Band gaps across a set of crystals of space group Pmn2_1

We calculated the band gaps of 6 crystals of space group Pmn2_1 with r2SCAN+D3(BJ), running the calculations in VASP. The table gathers the results. The geometry of each crystal comes from an earlier relaxation with PBE+D3(BJ), a separate method. Note the difference in origin: the mean atomic mass follows from the formula, not from the calculations.

| crystal | band gap (eV) | mean atomic mass (u) |
|---|---|---|
| Sb4Se5S | 1.0 | 91.4 |
| Sn2SeS3 | 1.1 | 68.8 |
| BiSbS2Br2 | 2.0 | 92.4 |
| Sb4Se3S3 | 1.1 | 82.0 |
| AlHO2 | 6.8 | 15.0 |
| PbO | 2.1 | 111.6 |

The largest band gap belongs to AlHO2 (6.8 eV), the smallest to Sb4Se5S (1.0 eV). Plotting mean atomic mass against band gap for these crystals would give no clear trend.